Point defects in crystals that contain germanium: maximum gap near the Fermi level, defect formation energy and maximum shift of a host atom

The maximum gap near the Fermi level, defect formation energy and maximum shift of a host atom given here for 9 point defects in crystals that contain germanium came from PBEsol calculations run in GPAW 26.7.0.

```
crystal,crystal structure,defect,max. gap near the Fermi level (eV),defect formation energy (eV),max. shift of a host atom (Å)
SiGe,zinc blende,"Ge interstitial, cell of 33 atoms",0.2,3.042,1.49
Si5Ge6Sn,Cm,"Sn-on-Ge antisite (site 5 of 6), cell of 36 atoms",0.3,0.288,0.13
SiGe5,P3m1,"Si-on-Ge antisite (site 2 of 5), cell of 24 atoms",0.3,-0.108,0.04
Si5Ge2,Cm,"Ge-on-Si antisite (site 9 of 10), cell of 28 atoms",0.4,-0.032,0.04
Be2SiGeAs4,I-4,"Si-on-Be antisite (site 2 of 2), cell of 40 atoms",0.4,2.179,0.12
K2GeAs2,Ibam,"As vacancy, cell of 29 atoms",0.5,1.421,0.24
Ge2SiN4,Imma,"N vacancy (next to 2 Ge and 2 Si), cell of 27 atoms",1.3,3.138,0.13
MgGeN2,R-3m,"N vacancy, cell of 27 atoms",1.4,3.615,0.05
GeSn3O8,Immm,"O vacancy (site 1 of 3), cell of 23 atoms",1.5,4.058,0.56
```

Where the defect formation energy was higher, the maximum gap near the Fermi level was mostly larger too. Not every pair followed it. The Ge interstitial in SiGe had a higher defect formation energy than the Ge-on-Si antisite in Si5Ge2 (3.042 eV against -0.032 eV), but a maximum gap near the Fermi level of 0.2 eV, which was smaller than the 0.4 eV of the Ge-on-Si antisite in Si5Ge2.

At the two ends of the range of defect formation energy stood the O vacancy in GeSn3O8 with 4.058 eV and the Si-on-Ge antisite in SiGe5 with -0.108 eV. The mean defect formation energy was 1.418 eV for the 6 crystals that contain silicon and 3.031 eV for the rest. The energies listed are for neutral defects, taking the pure elements as the source and sink of exchanged atoms.